## Calculated densities of states near the Fermi level of crystals of two elements

So far, 20 crystals of two elements have been calculated with RPBE in SIESTA 5.4.2, and their densities of states near the Fermi level are listed in the table. The crystal structures used here had been relaxed beforehand with PBE. As for the mean atomic mass, it is given by the formula rather than computed.

```
crystal  structure  DOS within 0.2 eV of the Fermi level (states/eV per atom)  mean atomic mass (u)
Si9C           R3m                                                       0.04                  26.5
Ge5C          Imm2                                                       0.07                  62.5
LiIn         Fd-3m                                                       0.22                  60.9
PtSi          Pnma                                                       0.24                 111.6
WO2         rutile                                                       0.26                  71.9
Au5Sn          R32                                                       0.28                 183.9
In4Cu       I4/mmm                                                       0.39                 104.6
In2Au       I4/mmm                                                       0.39                 142.2
MoP        WC type                                                       0.40                  63.5
TaO2        rutile                                                       0.41                  71.0
CrAu4         I4/m                                                       0.43                 168.0
TiAs      P6_3/mmc                                                       0.47                  61.4
NiS            R3m                                                       0.52                  45.4
Al2Co         P2/m                                                       0.55                  37.6
WMo6          C2/m                                                       0.61                 108.5
VO2       I4_1/amd                                                       0.66                  27.6
V3Ir         Pm-3n                                                       0.69                  86.3
Ni2Cu3        R-3m                                                       0.72                  61.6
Fe4Ni3        C2/m                                                       0.96                  57.1
V3Pt         Pm-3n                                                       1.39                  87.0
```

No clear connection between mean atomic mass and density of states near the Fermi level appears in these results. Although V3Ir and V3Pt have nearly the same mean atomic mass (86.3 u and 87.0 u), their densities of states near the Fermi level differ clearly, at 0.69 states/eV per atom and 1.39 states/eV per atom. For density of states near the Fermi level, the range runs from 0.04 states/eV per atom for Si9C up to 1.39 states/eV per atom for V3Pt. Of the crystals listed, 3 contain vanadium. Their mean density of states near the Fermi level is 0.91 states/eV per atom, while the remaining ones average 0.41 states/eV per atom.